## A table of crystals of space group R3m that contain nitrogen with their minimum direct gap and effective electron mass

We calculated the minimum direct gap and effective electron mass for 6 crystals of space group R3m that contain nitrogen with PBEsol in VASP. The results are given in the table. The structures used here had first been relaxed with a different method, PBE. Only the mean atomic mass was independent of the calculations, being fixed by the formula of each crystal.

| crystal | minimum direct gap (eV) | mean atomic mass (u) | electron mass (mₑ) |
|---|---|---|---|
| ScAl2InN4 | 2.36 | 33.72 | 0.6 |
| YSc2InN4 | 1.50 | 43.71 | 0.4 |
| Y2ScInN4 | 1.46 | 49.20 | 0.4 |
| Lu2ScInN4 | 1.64 | 70.72 | 0.4 |
| YSc2GaN4 | 1.43 | 38.07 | 0.3 |
| ZrGe2N4 | 0.75 | 41.79 | 0.1 |

On the whole, the effective electron mass was larger where the minimum direct gap was larger. The largest minimum direct gap in the table belonged to ScAl2InN4, at 2.36 eV, while ZrGe2N4 had the smallest minimum direct gap, at 0.75 eV.